Sheets that contain selenium, band gap, layer spacing and density of states near the Fermi level

The table lists the band gap, layer spacing and density of states near the Fermi level of 13 sheets that contain selenium, calculated with PBE+D3(BJ) in GPAW 26.7.0.

| crystal | form | band gap (eV) | layer spacing (Å) | DOS within 0.2 eV of the Fermi level (states/eV per atom) |
|---|---|---|---|---|
| TaSeS | parallel, Se over Ta | 0.000 | 6.1503 | 0.8 |
| TaSe2 | parallel, Se over Se | 0.000 | 6.8399 | 0.8 |
| HfTeSe | 5 layers | 0.000 | 6.3839 | 0.2 |
| ScNbSe4 | 2 layers | 0.000 | 5.9775 | 0.2 |
| VTeSe | 2 layers | 0.000 | 6.2635 | 0.5 |
| TaTeSe | 2 layers | 0.000 | 6.5395 | 0.9 |
| TiSnSe3S | 2 layers | 0.000 | 5.9897 | 0.2 |
| GeSe2 | turned 180°, Se over a deeper Se | 0.000 | 5.9022 | 0.3 |
| HgSnSe3 | 3 layers | 0.000 | 9.2604 | 0.5 |
| ZrSnSe2S2 | 2 layers | 0.000 | 5.9778 | 0.2 |
| TiTeSe | parallel, Se over Ti | 0.000 | 6.4950 | 0.4 |
| NiPtSe2 | parallel, Se over Ni | 0.000 | 6.5046 | 0.6 |
| TiSeS | parallel, Se over Ti | 0.000 | 6.0045 | 0.2 |

Crystals with a higher density of states near the Fermi level mostly have a larger layer spacing as well. An exception: TaSeS, with a higher density of states near the Fermi level than HgSnSe3 (0.8 states/eV per atom against 0.5 states/eV per atom), has a layer spacing of 6.1503 Å, which is smaller than the 9.2604 Å of HgSnSe3. GeSe2 and HfTeSe deviate too: the higher density of states near the Fermi level belongs to GeSe2 (0.3 states/eV per atom, against 0.2 states/eV per atom for HfTeSe), but so does the smaller layer spacing (5.9022 Å, against 6.3839 Å). In the table, HgSnSe3 has the largest layer spacing, at 9.2604 Å, and GeSe2 has the smallest layer spacing, at 5.9022 Å.